Here we look at 7 crystals that contain germanium. For each one, the table gives the maximum zone-centre phonon frequency without LO shift and volume per atom, calculated with PBE using VASP. It is good to know that volumes from PBE tend to be slightly larger than measured values. As a result, the densities come out slightly too low.

| crystal | max. phonon at Γ, no LO shift (cm⁻¹) | volume per atom (Å³) |
|---|---|---|
| Ca2Ge (antifluorite) | 185 | 31.223 |
| Ge7Sn (P3m1) | 266 | 25.379 |
| CdGeBiN (P3m1) | 593 | 24.256 |
| ZnGeN2 (R-3m) | 604 | 9.865 |
| SiGe3O8 (P2) | 786 | 9.111 |
| SiGeO4 (I-4) | 981 | 15.936 |
| CaGaGeH (P3m1) | 1152 | 17.913 |

As a rule, crystals with a larger volume per atom have a lower maximum zone-centre phonon frequency without LO shift, though the rule does not hold in every case. One exception is given by CaGaGeH and ZnGeN2, with values of volume per atom of 17.913 Å³ and 9.865 Å³ and values of maximum zone-centre phonon frequency without LO shift of 1152 cm⁻¹ and 604 cm⁻¹. Here the crystal with the larger volume per atom, CaGaGeH, has the higher maximum zone-centre phonon frequency without LO shift. The crystal with the largest volume per atom is Ca2Ge (31.223 Å³), and the one with the smallest volume per atom is SiGe3O8 (9.111 Å³).